Calculated minimum direct gap and effective hole mass for crystals of space group Amm2

For 14 crystals of space group Amm2, the minimum direct gap and effective hole mass were calculated at the rev-vdW-DF2 level using Quantum ESPRESSO. The results are collected in the following table. The mean atomic mass is not a result of the calculations. It follows directly from the chemical formula.

```
crystal     minimum direct gap (eV)  hole mass (mₑ)  mean atomic mass (u)
SnPbSeS                        0.68           0.145                109.24
InBAsN                         0.75           0.201                 53.64
GaBAsN                         1.45           0.289                 42.37
In2IBr                         1.24           0.316                109.11
In2BrCl                        1.42           0.332                 86.25
Al2B4As3N3                     0.85           0.543                 30.33
Al2B4P3N3                      1.30           0.600                 19.35
NbSn2SbO6                      1.34           0.609                 54.81
TaSn2SbO6                      1.35           0.656                 63.61
MoSiBr4N2                      1.80           0.992                 58.96
MoSiH4N2                       1.72           0.995                 19.51
MoSiN2Cl4                      1.87           1.277                 36.73
MgGe3O4                        1.82           1.548                 38.27
BSbN2                          1.63           1.611                 40.15
```

The largest effective hole mass in the table belongs to BSbN2, with 1.611 mₑ. The smallest belongs to SnPbSeS, with 0.145 mₑ. In general, the larger the minimum direct gap, the larger the effective hole mass, although the trend is not strict.

An exception: GaBAsN has a larger minimum direct gap than Al2B4P3N3 (1.45 eV and 1.30 eV), but the effective hole mass of GaBAsN, 0.289 mₑ, is smaller than that of Al2B4P3N3, 0.600 mₑ. Likewise, In2BrCl has a larger minimum direct gap than NbSn2SbO6, 1.42 eV against 1.34 eV, while the effective hole mass of In2BrCl is smaller than that of NbSn2SbO6, 0.332 mₑ against 0.609 mₑ.